The following 13 crystals of space group R-3m were calculated with r2SCAN in the unnamed plane-wave code. The table gives their Drude plasma energy and maximum zone-centre phonon frequency without LO shift.

```
crystal  Drude plasma energy (eV)  max. phonon at Γ, no LO shift (cm⁻¹)
TaAlC2                       4.60                                760.80
ZrTiC2                       3.53                                695.67
ZrHfC2                       3.45                                688.66
CaSi2                        2.08                                424.97
HfNbSi2                      4.13                                377.04
ZrNbSi2                      3.79                                372.80
Sr2N                         2.61                                368.56
AlNi                         6.44                                357.43
Al2AsP                       5.01                                333.97
AlPt                         7.26                                310.72
Ta2Mo3                       6.25                                244.36
Ta2Nb3                       7.00                                189.56
In2SbP                       6.22                                186.46
```

- AlPt shows the highest Drude plasma energy in the table (7.26 eV). The lowest Drude plasma energy belongs to CaSi2 (2.08 eV).
- Ranked by Drude plasma energy, the crystals largely fall in the reverse order in maximum zone-centre phonon frequency without LO shift, but the match is not exact.
- The tendency does not hold for TaAlC2 and Sr2N. Although TaAlC2 has a higher Drude plasma energy (4.60 eV against 2.61 eV), its maximum zone-centre phonon frequency without LO shift is higher (760.80 cm⁻¹ against 368.56 cm⁻¹).
- A mean Drude plasma energy of 3.33 eV is found for the 3 crystals that contain silicon. The other crystals average 5.24 eV.